In this table you will find 14 crystals of four elements. I computed their net spin moment per atom and volume per atom with PBEsol, running VASP 6.6.1.

```json
[
  {"crystal": "Mn4FeCuS8", "structure": "F-43m", "net moment per atom (μB)": 0.5, "volume per atom (Å³)": 15.20},
  {"crystal": "TaNbCoO6", "structure": "Cm", "net moment per atom (μB)": 0.3, "volume per atom (Å³)": 11.98},
  {"crystal": "Zr2InFeCo", "structure": "Cmmm", "net moment per atom (μB)": 0.3, "volume per atom (Å³)": 16.73},
  {"crystal": "V3CoNi3Si", "structure": "Pm", "net moment per atom (μB)": 0.2, "volume per atom (Å³)": 11.42},
  {"crystal": "MnFe3NiPt", "structure": "Pm", "net moment per atom (μB)": 1.5, "volume per atom (Å³)": 11.65},
  {"crystal": "Li3Ti2Ir3B", "structure": "R3m", "net moment per atom (μB)": 0.0, "volume per atom (Å³)": 12.60},
  {"crystal": "MnCo2Ni4Pt", "structure": "I4/mmm", "net moment per atom (μB)": 1.2, "volume per atom (Å³)": 11.28},
  {"crystal": "Li3NbCu4O8", "structure": "C2/m", "net moment per atom (μB)": 0.1, "volume per atom (Å³)": 9.55},
  {"crystal": "MnFe2Co5Pt2", "structure": "P4mm", "net moment per atom (μB)": 1.7, "volume per atom (Å³)": 11.74},
  {"crystal": "Ca2RuBiO6", "structure": "Fm-3m", "net moment per atom (μB)": 0.3, "volume per atom (Å³)": 14.19},
  {"crystal": "Nd2FeIrO6", "structure": "P4/mmm", "net moment per atom (μB)": 1.0, "volume per atom (Å³)": 11.68},
  {"crystal": "Cu4SiGeO8", "structure": "P3m1", "net moment per atom (μB)": 0.3, "volume per atom (Å³)": 10.53},
  {"crystal": "Ti2MnCN2", "structure": "P3m1", "net moment per atom (μB)": 0.3, "volume per atom (Å³)": 9.01},
  {"crystal": "WMoSi2O8", "structure": "Immm", "net moment per atom (μB)": 0.0, "volume per atom (Å³)": 9.35}
]
```

A near match in volume per atom, 11.74 Å³ for MnFe2Co5Pt2 and 11.68 Å³ for Nd2FeIrO6, does not carry over to the net spin moment per atom, which is 1.7 μB and 1.0 μB. If there is a connection between volume per atom and net spin moment per atom in these crystals, the table does not show it clearly.

Whether all of these crystals can actually be made is not something these calculations reveal, and some are known only on paper.